Calculation results for films that contain gallium, density of states near the Fermi level, mean nearest-neighbour distance and work function

Below are 6 films that contain gallium. For each, the density of states near the Fermi level, mean nearest-neighbour distance and work function were calculated. The calculations used PBEsol in GPAW 26.7.0.

```
crystal          crystal structure                     film  DOS within 0.2 eV of the Fermi level (states/eV per atom)  mean nearest-neighbour distance (Å)  work function (eV)
GaRu2Bi(001)                  P2_1                   10.1 Å                                                        1.0                                2.567                 4.3
Ti3Be2Ga(10-10)              P-3m1                   14.6 Å                                                        1.0                                2.460                 3.6
V2Ga5(100)                  P4/mbm                   13.3 Å                                                        0.7                                2.590                 4.4
Ga5W2(100)                       –  14 Å, Ga at the surface                                                        0.5                                2.623                 4.7
Ga4In(100)                  P4/nbm                   11.4 Å                                                        0.4                                2.684                 4.0
Al5Ga(100)                    C2/m                   12.0 Å                                                        0.4                                2.796                 4.2
```

For Al5Ga(100), the mean nearest-neighbour distance is 2.796 Å. No other crystal here reaches that. At the other end stands Ti3Be2Ga(10-10), with 2.460 Å. Where the density of states near the Fermi level is higher, the mean nearest-neighbour distance is mostly smaller.